With LDA in the unnamed code, the bulk modulus and volume per atom were calculated for 10 elemental crystals. The results are listed in the table.

```
crystal,bulk modulus (GPa),volume per atom (Å³)
Sr (bcc),14,47.8
As (Cmce),36,21.0
Tl (bcc),43,27.3
Ge (R-3),68,20.0
Ge (P6_3/mmc),72,22.2
Si (Fmmm),104,14.8
Hf (P6/mmm),122,20.6
Cu (P6_3/mmc),189,10.9
Pt (P6_3/mmc),299,14.8
Ir (P6_3/mmc),402,13.9
```

The bulk modulus ranges from 14 GPa for Sr to 402 GPa for Ir. In most cases, a larger volume per atom goes with a lower bulk modulus. Exceptions may occur. Tl is an exception. Its volume per atom is larger than that of As (27.3 Å³ against 21.0 Å³). Yet its bulk modulus, 43 GPa, is higher than that of As, 36 GPa.

LDA usually gives volumes slightly smaller than measured. Densities are therefore slightly too high.